### Results for crystals with the cubic perovskite structure: lattice parameter a and density of states near the Fermi level

This page gives calculated lattice parameter a and density of states near the Fermi level for 7 crystals with the cubic perovskite structure. The calculations were done in GPAW at the PBEsol level.

```
crystal	a (Å)	DOS within 0.2 eV of the Fermi level (states/eV per atom)
SrMoO3	3.95	0.4
KNbSe3	5.05	0.5
BaInH3	4.24	0.4
BaMoO3	4.01	0.4
MgNbO3	3.95	0.3
MgHgF3	4.00	0.4
CaMoO3	3.91	0.3
```

The largest lattice parameter a in the table belongs to KNbSe3 (5.05 Å), the smallest lattice parameter a to CaMoO3 (3.91 Å). On the whole, the lattice parameter a and the density of states near the Fermi level go up together: a larger lattice parameter a tends to come with a higher density of states near the Fermi level.